### Calculated minimum direct gaps for crystals of four elements

For 9 crystals of four elements, we calculated the minimum direct gaps with LDA in CP2K, and the results are gathered in the table below. The crystal structures were not relaxed with the same method. That step had already been done with r2SCAN. The mean atomic mass is simply worked out from the formula, so it is not a result of the calculations.

```
crystal               mean atomic mass (u)  minimum direct gap (eV)
YScInN3 (C2/m)                          48                      1.4
MgZn3Te2Se2 (Pm)                        79                      0.9
Si6Ge3Sn3N16 (P1)                       35                      2.8
KLaTiO4 (P4/nmm)                        41                      2.4
AlGaB2N4 (Cm)                           22                      4.1
CsHgAs3O6 (R3)                          59                      1.7
La2Mn2Se2O3 (I4/mmm)                    66                      0.8
Al8Sb6AsP (Amm2)                        66                      0.7
Al4GaInAs6 (C222)                       62                      1.1
```

The largest minimum direct gap in the table belongs to AlGaB2N4 (4.1 eV). The smallest minimum direct gap belongs to Al8Sb6AsP (0.7 eV). There is a general tendency for the minimum direct gap to be smaller in crystals whose mean atomic mass is higher. An exception appears with MgZn3Te2Se2 and Al8Sb6AsP. The minimum direct gap of MgZn3Te2Se2 is larger (0.9 eV, against 0.7 eV for Al8Sb6AsP), even though MgZn3Te2Se2 has the higher mean atomic mass (79 u, against 66 u). If we separate out the 3 crystals that contain nitrogen, their minimum direct gap averages 2.8 eV. For the rest, the average is 1.3 eV.